## Computed minimum direct gaps of crystals of three elements

For 7 crystals of three elements, the minimum direct gaps given here were obtained from calculations with vdW-DF2, performed in SIESTA. Prior to these calculations, the structures were relaxed with LDA. The mean atomic mass given in the table is not a result of the calculations. It follows directly from the chemical formula.

```
crystal	structure	minimum direct gap (eV)	mean atomic mass (u)
Li7TaO6	R3	4.8	23.3
ScAlO3	C2/m	4.1	24.0
SiGe5N8	Pm	2.6	35.9
Mg4PbSe5	Imm2	1.8	69.9
Zn4PbSe5	Imm2	1.5	86.4
Cd4PbSe5	Imm2	1.6	105.2
Hg4PbSe5	Imm2	0.8	140.4
```

A higher mean atomic mass is, for the most part, accompanied by a smaller minimum direct gap. A counterexample is provided by Cd4PbSe5 and Zn4PbSe5. With a mean atomic mass of 105.2 u, Cd4PbSe5 exceeds the 86.4 u of Zn4PbSe5 in this respect, yet its minimum direct gap is larger: 1.6 eV, as opposed to 1.5 eV for Zn4PbSe5.